# Data on density and mean nearest-neighbour distance for crystals that contain sulfur

Using UPET 0.3.1 at the PET-OMat-S level, we calculated the density and mean nearest-neighbour distance of 14 crystals that contain sulfur. The table summarizes the results. The mean atomic mass is not a calculated result but follows from the chemical formula.

| crystal | structure | density (g/cm³) | mean nearest-neighbour distance (Å) | mean atomic mass (u) |
|---|---|---|---|---|
| MgZn5S6 | P3m1 | 3.637 | 2.3657 | 45.30 |
| Pb8TeSe3S4 | Pm | 7.660 | 3.0469 | 134.40 |
| MnS2 | Pa-3 | 4.831 | 2.2569 | 39.69 |
| MgZn2CdSe2S2 | P2 | 4.222 | 2.4496 | 61.19 |
| CdSnSeS | P3m1 | 5.819 | 2.8563 | 85.54 |
| Cr4AlCuS8 | F-43m | 3.739 | 2.3182 | 39.64 |
| MgZn2CdS4 | Cm | 3.674 | 2.4011 | 49.46 |
| La2TeS2 | P-3m1 | 5.104 | 2.9592 | 93.91 |
| BaS | NiAs type | 4.154 | 3.2387 | 84.70 |
| Zn3SeS2 | P31m | 4.404 | 2.3772 | 56.54 |
| BaSr7Zn4S12 | Pm | 3.941 | 2.5816 | 58.20 |
| Pb2SeS | Pmn2_1 | 7.606 | 2.9883 | 131.36 |
| Zn2SeS | P6_3mc | 4.585 | 2.3907 | 60.45 |
| Pd2TeS3 | P2_1 | 6.345 | 2.4392 | 72.77 |

A higher density mostly goes with a higher mean atomic mass. MnS2 departs from this trend: its density of 4.831 g/cm³ exceeds the 4.154 g/cm³ of BaS, yet its mean atomic mass of 39.69 u is lower than the 84.70 u of BaS. Heavier atoms would raise the density of BaS, but they occupy 33.9 Å³ each, compared with 13.6 Å³ in MnS2. The larger volume per atom makes BaS the less dense of the two.